For 16 crystals of two elements, we worked out the maximum instantaneous d-shell moment and maximum lasting d-shell moment. The method was PBEsol+DMFT, and the program was w2dynamics. The table shows the values. The structures used here come from an earlier relaxation with r2SCAN. The calculations assume a paramagnet at 600 K. The mean atomic mass is fixed by the formula. The calculations do not change it.

| crystal | structure | max. instantaneous moment of a d shell (μB) | mean atomic mass (u) | max. lasting moment of a d shell (μB) |
|---|---|---|---|---|
| AlPd7 | Fm-3m | 0.7 | 96 | 0.1 |
| Ni3Pb | Cu3Au type | 1.0 | 96 | 0.1 |
| Ni3Si | Cu3Au type | 1.0 | 51 | 0.1 |
| PtRh3 | Cu3Au type | 1.3 | 126 | 0.2 |
| RuP3 | P-1 | 1.4 | 48 | 0.0 |
| Ru4W | I4/m | 1.6 | 118 | 0.1 |
| PtRu | WC type | 1.6 | 148 | 0.3 |
| TiTa | CsCl type | 1.6 | 114 | 0.3 |
| TiAl3 | Pmmm | 1.7 | 32 | 0.2 |
| Ti2In | P6_3/mmc | 1.7 | 70 | 0.5 |
| Ta5Mo | Cmmm | 1.7 | 167 | 0.0 |
| NbCo2 | cubic Laves | 1.8 | 70 | 0.2 |
| CoCu3 | Cu3Au type | 1.8 | 62 | 1.5 |
| Fe3As | Pm-3n | 2.4 | 61 | 1.8 |
| Fe3Pt | Cu3Au type | 2.6 | 91 | 2.3 |
| MnNi3 | I4/mmm | 3.6 | 58 | 3.4 |

There is a trend in the table. Crystals with a larger maximum lasting d-shell moment tend to have a larger maximum instantaneous d-shell moment. Compare PtRh3 with Ta5Mo. The maximum lasting d-shell moment is larger for PtRh3 (0.2 μB) than for Ta5Mo (0.0 μB). But the maximum instantaneous d-shell moment of PtRh3 (1.3 μB) is smaller than that of Ta5Mo (1.7 μB). MnNi3 has the largest maximum instantaneous d-shell moment in the table, at 3.6 μB. AlPd7 has the smallest maximum instantaneous d-shell moment, at 0.7 μB.